So we have 16 crystals of three elements. For each, the table shows the longitudinal speed of sound, maximum zone-centre phonon frequency without LO shift, bulk modulus and Poisson's ratio, calculated with MACE-MPA-0. The code was MACE 0.3.16.

| crystal | structure | longitudinal speed of sound (km/s) | max. phonon at Γ, no LO shift (cm⁻¹) | bulk modulus (GPa) | Poisson's ratio |
|---|---|---|---|---|---|
| MnNi4Cu3 | I4/mmm | 5.506 | 267.64 | 158.93 | 0.30 |
| ScCrGa2 | P4/mmm | 4.667 | 196.71 | 75.17 | 0.27 |
| GdAlHg | P6_3/mmc | 3.609 | 263.76 | 63.18 | 0.22 |
| MnSnS3 | R3 | 4.294 | 268.18 | 46.27 | 0.30 |
| YAl3O6 | R3 | 8.384 | 734.99 | 184.33 | 0.28 |
| Hf2SeN | Pmm2 | 4.565 | 355.02 | 159.90 | 0.32 |
| MgSiO3 | R32 | 9.836 | 809.86 | 205.18 | 0.26 |
| SrTiO2 | R3m | 5.378 | 476.76 | 80.22 | 0.33 |
| InCuO2 | R-3m | 4.999 | 580.79 | 108.83 | 0.37 |
| FeNi2Pt | P4mm | 5.250 | 249.15 | 210.98 | 0.31 |
| TaCrO4 | Cmmm | 6.822 | 793.02 | 205.68 | 0.29 |
| Co3Ir2Ru | P3m1 | 5.657 | 251.05 | 277.67 | 0.29 |
| Hf4TiO10 | C2/m | 6.346 | 654.04 | 247.09 | 0.31 |
| TiNbC2 | P4/mmm | 9.383 | 566.42 | 295.19 | 0.23 |
| Al5As4P | Imm2 | 6.353 | 401.67 | 87.16 | 0.31 |
| TiAlN2 | P3m1 | 8.456 | 707.72 | 177.27 | 0.33 |

Which crystal has the highest bulk modulus? That's TiNbC2, at 295.19 GPa. The lowest belongs to MnSnS3, at 46.27 GPa. Put the bulk modulus next to the longitudinal speed of sound. Mostly, when one goes up, so does the other. The trend isn't perfect. Compare FeNi2Pt with Al5As4P. Bulk modulus: 210.98 GPa and 87.16 GPa. Longitudinal speed of sound: 5.250 km/s and 6.353 km/s. So FeNi2Pt has the higher bulk modulus, but its longitudinal speed of sound is lower. Same thing with Co3Ir2Ru and TiAlN2. Look at bulk modulus first. Co3Ir2Ru is at 277.67 GPa and TiAlN2 is at 177.27 GPa, so Co3Ir2Ru has the higher bulk modulus. Now longitudinal speed of sound. Co3Ir2Ru is at 5.657 km/s and TiAlN2 is at 8.456 km/s. So the longitudinal speed of sound of Co3Ir2Ru is lower.